**Comparing degree of spin polarisation near the Fermi level, density of states near the Fermi level and net spin moment per atom across crystals that contain strontium**

The table lists the degree of spin polarisation near the Fermi level, density of states near the Fermi level and net spin moment per atom of 13 crystals that contain strontium. All values were calculated with WC in FLEUR MaX-R8.1. Before these calculations, the structures had been relaxed with a different method, PBEsol. Calculations of this kind do not tell us if each crystal can be made. Some of these crystals are only known on paper.

```json
[
  {"crystal": "SrMn2As2", "structure": "P-3m1", "degree of spin polarisation (%)": 0.49, "DOS within 0.2 eV of the Fermi level (states/eV per atom)": 0.7, "net moment per atom (μB)": 0.936},
  {"crystal": "SrMn2P2", "structure": "P-3m1", "degree of spin polarisation (%)": 14.93, "DOS within 0.2 eV of the Fermi level (states/eV per atom)": 0.7, "net moment per atom (μB)": 0.704},
  {"crystal": "SrCaCo2O5", "structure": "Pmmm", "degree of spin polarisation (%)": 84.90, "DOS within 0.2 eV of the Fermi level (states/eV per atom)": 0.6, "net moment per atom (μB)": 0.552},
  {"crystal": "Sr2CoTeO6", "structure": "I4/m", "degree of spin polarisation (%)": 99.74, "DOS within 0.2 eV of the Fermi level (states/eV per atom)": 0.6, "net moment per atom (μB)": 0.300},
  {"crystal": "SrFe2Bi2", "structure": "I4/mmm", "degree of spin polarisation (%)": 6.34, "DOS within 0.2 eV of the Fermi level (states/eV per atom)": 0.5, "net moment per atom (μB)": 0.979},
  {"crystal": "Sr2RuSnO6", "structure": "I4/m", "degree of spin polarisation (%)": 99.73, "DOS within 0.2 eV of the Fermi level (states/eV per atom)": 0.5, "net moment per atom (μB)": 0.200},
  {"crystal": "SrFeO2", "structure": "P4/mmm", "degree of spin polarisation (%)": 59.14, "DOS within 0.2 eV of the Fermi level (states/eV per atom)": 0.5, "net moment per atom (μB)": 0.729},
  {"crystal": "SrFeCO2", "structure": "P4/mmm", "degree of spin polarisation (%)": 1.02, "DOS within 0.2 eV of the Fermi level (states/eV per atom)": 0.4, "net moment per atom (μB)": 0.332},
  {"crystal": "Sr2NbRuO6", "structure": "C2/m", "degree of spin polarisation (%)": 66.99, "DOS within 0.2 eV of the Fermi level (states/eV per atom)": 0.3, "net moment per atom (μB)": 0.091},
  {"crystal": "Sr2HfRuO6", "structure": "I4/m", "degree of spin polarisation (%)": 96.05, "DOS within 0.2 eV of the Fermi level (states/eV per atom)": 0.3, "net moment per atom (μB)": 0.200},
  {"crystal": "Sr2ZrRuO6", "structure": "I4/m", "degree of spin polarisation (%)": 94.69, "DOS within 0.2 eV of the Fermi level (states/eV per atom)": 0.3, "net moment per atom (μB)": 0.199},
  {"crystal": "Sr2MnFeO6", "structure": "P4/mmm", "degree of spin polarisation (%)": 22.79, "DOS within 0.2 eV of the Fermi level (states/eV per atom)": 0.2, "net moment per atom (μB)": 0.650},
  {"crystal": "SrCaMn2O5", "structure": "Pmmm", "degree of spin polarisation (%)": 28.04, "DOS within 0.2 eV of the Fermi level (states/eV per atom)": 0.1, "net moment per atom (μB)": 0.757}
]
```

In the table, the net spin moment per atom ranges from 0.091 μB for Sr2NbRuO6 to 0.979 μB for SrFe2Bi2. So SrFe2Bi2 has the largest net spin moment per atom and Sr2NbRuO6 the smallest net spin moment per atom. The net spin moment per atom and the degree of spin polarisation near the Fermi level tend to move in opposite directions. A crystal with a larger net spin moment per atom usually has a lower degree of spin polarisation near the Fermi level. Compare Sr2CoTeO6 with Sr2NbRuO6. The net spin moment per atom is larger for Sr2CoTeO6 (0.300 μB) than for Sr2NbRuO6 (0.091 μB). But the degree of spin polarisation near the Fermi level of Sr2CoTeO6 (99.74 %) is higher than that of Sr2NbRuO6 (66.99 %). 4 crystals in the table contain ruthenium. Their mean net spin moment per atom is 0.173 μB. The other crystals have a mean net spin moment per atom of 0.660 μB.